**Crystals of space group P4/mmm that contain gold: volume per atom, Fermi velocity and formation energy**

Each row is one of 9 crystals of space group P4/mmm that contain gold. The columns give volume per atom, Fermi velocity and formation energy. Every value was calculated with PBE, using GPAW.

| crystal | volume per atom (Å³) | mean Fermi velocity (×10⁵ m/s) | formation energy (eV/atom) |
|---|---|---|---|
| CuAgAu2 | 16.57 | 10.8 | -0.060 |
| LaAu3 | 23.14 | 6.5 | -0.516 |
| GaAuTeSe | 23.01 | 10.0 | -0.182 |
| GaAuBi2 | 25.04 | 9.3 | 0.069 |
| NbAu | 18.09 | 5.1 | 0.021 |
| In3Au | 24.53 | 9.7 | -0.079 |
| AuPt | 16.85 | 4.9 | 0.088 |
| Au2BrCl | 21.58 | 2.3 | 0.324 |
| Fe2CoAu | 13.48 | 2.8 | 0.113 |

For Fermi velocity, CuAgAu2 leads with 10.8 ×10⁵ m/s. Au2BrCl comes last with 2.3 ×10⁵ m/s. The Fermi velocity and the formation energy tend to move in opposite directions. Crystals with a higher Fermi velocity mostly have a lower formation energy. Not every pair fits. For CuAgAu2, the Fermi velocity is 10.8 ×10⁵ m/s, higher than the 6.5 ×10⁵ m/s of LaAu3. Its formation energy of -0.060 eV/atom is higher than the -0.516 eV/atom of LaAu3.

Volumes from PBE tend to be slightly too large. The densities are then slightly too low.